Fermi velocity and density of crystals of space group R3m

For 14 crystals of space group R3m, the Fermi velocity and density were obtained from PBE calculations carried out with VASP, and the results are collected in the following table.

| crystal | mean Fermi velocity (×10⁵ m/s) | density (g/cm³) |
|---|---|---|
| LiZrS2 | 5.148 | 3.694 |
| TiAlN2 | 2.398 | 3.722 |
| TiVCN | 4.223 | 5.542 |
| Ga2SbN | 5.210 | 5.714 |
| BSbN2 | 4.783 | 6.086 |
| NiAgAsCl | 3.186 | 6.157 |
| ZnCuIN | 2.681 | 6.221 |
| TiMoGe | 2.999 | 6.732 |
| NiAgAsI | 3.711 | 6.830 |
| ZnPtAs2 | 5.668 | 7.527 |
| InCuAg | 10.807 | 8.713 |
| NiCu2Ag | 5.170 | 9.203 |
| HfVCN | 3.875 | 10.086 |
| ZrWBC | 4.508 | 10.252 |

The density ranges from 3.694 g/cm³ for LiZrS2 to 10.252 g/cm³ for ZrWBC. The Fermi velocity and the density show no evident connection across these crystals. For LiZrS2 the Fermi velocity is 5.148 ×10⁵ m/s and for NiCu2Ag it is 5.170 ×10⁵ m/s, nearly the same value, but the density is 3.694 g/cm³ for the former and 9.203 g/cm³ for the latter.